### Calculated values of shear modulus, bulk modulus, density and transverse speed of sound for crystals that contain tin

This table collects our PBEsol results for the shear modulus, bulk modulus, density and transverse speed of sound of 6 crystals that contain tin. We run all calculations in CP2K.

\begin{tabular}{lrrrrr}
\hline
crystal & structure & shear modulus (GPa) & bulk modulus (GPa) & density (g/cm³) & transverse speed of sound (km/s) \\
\hline
Si7Sn & P-4m2 & 52.50 & 81.83 & 3.0 & 4.197 \\
Si5Sn & P3m1 & 45.49 & 75.85 & 3.2 & 3.786 \\
Sn2SN & P4/mmm & 29.82 & 75.52 & 5.9 & 2.242 \\
SnPb3Te4 & Cmmm & 27.22 & 42.91 & 7.6 & 1.898 \\
PdSn2 & fluorite & 21.51 & 83.52 & 8.1 & 1.629 \\
SnSO & P2\_13 & 16.39 & 93.45 & 5.6 & 1.710 \\
\hline
\end{tabular}

Crystals with a higher transverse speed of sound mostly have a lower density. Sn2SN and SnSO go against this tendency: Sn2SN has the higher transverse speed of sound (2.242 km/s against 1.710 km/s), yet its density is higher, 5.9 g/cm³ against 5.6 g/cm³. Si7Sn gives the lowest density we find in this table, 3.0 g/cm³, while PdSn2 gives the highest density, 8.1 g/cm³.